For 10 crystals of space group P-43m that contain selenium, the density, band gap and lattice parameter a were calculated with rev-vdW-DF2, using CP2K 2026.2. The values are collected below. The mean atomic mass is read off the formula, so it does not depend on the calculations.

```
crystal   density (g/cm³)  mean atomic mass (u)  band gap (eV)  a (Å)
MgZn3Se4              4.6                  67.0          1.278   5.80
Mg3PbSe4              4.0                  74.5          1.145   6.25
Mg3HgSe4              4.4                  73.7          1.159   6.08
Zn4Se3S               4.9                  66.3          1.177   5.65
Mg3ZnSe4              3.6                  56.8          1.898   5.94
Cd4Se3S               5.2                  89.8          0.474   6.12
Mg4Se3S               2.9                  45.8          2.353   5.94
Zn4SeS3               4.3                  54.6          1.595   5.50
Hg4Se3S               7.5                 133.9          0.000   6.19
Mg3CdSe4              3.7                  62.7          1.701   6.06
```

The largest lattice parameter a in the set belongs to Mg3PbSe4 at 6.25 Å, the smallest to Zn4SeS3 at 5.50 Å. The mean atomic mass and the lattice parameter a tend to go together. A higher mean atomic mass usually comes with a larger lattice parameter a. Compare Zn4Se3S and Mg4Se3S: the mean atomic mass is 66.3 u for Zn4Se3S and 45.8 u for Mg4Se3S, while the lattice parameter a is 5.65 Å and 5.94 Å. So here the higher mean atomic mass goes with the smaller lattice parameter a.